# A table of elastic constant C13, bulk modulus and Debye temperature for crystals that contain platinum

This table gives calculated elastic constant C13, bulk modulus and Debye temperature for 10 crystals that contain platinum. The calculations used SevenNet-l3i5 and were run in SevenNet 0.13.0.

\begin{tabular}{lrrrr}
\hline
crystal & structure & C13 (GPa) & bulk modulus (GPa) & elastic Debye temperature (K) \\
\hline
NbPt8 & I4/mmm & 212.09 & 236 & 223.37 \\
NiPt2Sn & P4/mmm & 146.67 & 181 & 246.12 \\
FeNiPt2 & P-6m2 & 217.06 & 296 & 283.99 \\
FeNiPt & P3m1 & 122.87 & 200 & 293.95 \\
Fe3Ni3Pt2 & P-4m2 & 152.15 & 180 & 294.32 \\
Nb3AlPtW3 & R3 & 168.69 & 202 & 297.23 \\
CoNiPt & P3m1 & 116.12 & 172 & 311.18 \\
MnFeNi3Pt3 & P-4m2 & 216.19 & 241 & 323.38 \\
CoCu2Pt & R3m & 98.16 & 178 & 324.80 \\
FeNi2Pt & P-6m2 & 88.39 & 161 & 333.18 \\
\hline
\end{tabular}

By bulk modulus, FeNiPt2 comes out on top with 296 GPa and FeNi2Pt at the bottom with 161 GPa. Crystals with a higher elastic constant C13 tend to have a higher bulk modulus as well. Fe3Ni3Pt2 and FeNiPt go against this. Fe3Ni3Pt2 has the higher elastic constant C13 (152.15 GPa against 122.87 GPa), yet its bulk modulus is lower (180 GPa against 200 GPa).